## Crystals of space group P2_1/m that contain sulfur and their computed mean nearest-neighbour distance, density and lattice parameter b

For 9 crystals of space group P2_1/m that contain sulfur I ran r2SCAN+rVV10 calculations in VASP. The table shows the resulting mean nearest-neighbour distance, density and lattice parameter b.

\begin{tabular}{lrrr}
\hline
crystal & mean nearest-neighbour distance (Å) & density (g/cm³) & b (Å) \\
\hline
GeSnSeS & 2.522 & 5.17 & 3.90 \\
W2Se3S & 2.467 & 8.78 & 3.26 \\
HfSeS & 2.575 & 6.71 & 3.69 \\
TiS3 & 2.242 & 3.22 & 3.41 \\
CrCoS2Br2 & 2.339 & 4.44 & 3.44 \\
HfS3 & 2.325 & 5.61 & 3.59 \\
ZrS3 & 2.335 & 3.72 & 3.64 \\
HfS2 & 2.552 & 6.81 & 3.78 \\
Mo2SeS3 & 2.422 & 5.41 & 3.21 \\
\hline
\end{tabular}

As a rough trend, the entries with a higher density also have a larger mean nearest-neighbour distance. I'd point to W2Se3S and HfSeS as one exception. The density is 8.78 g/cm³ for W2Se3S and 6.71 g/cm³ for HfSeS, while the mean nearest-neighbour distance is 2.467 Å for W2Se3S and 2.575 Å for HfSeS, so the mean nearest-neighbour distance of W2Se3S is smaller despite its higher density. Of all the entries, HfSeS comes out with the largest mean nearest-neighbour distance (2.575 Å), while the smallest mean nearest-neighbour distance belongs to TiS3 (2.242 Å). Replacing one element by the next one down its group (TiS3 2.242 Å, ZrS3 2.335 Å, HfS3 2.325 Å) doesn't shift the mean nearest-neighbour distance the same way every time.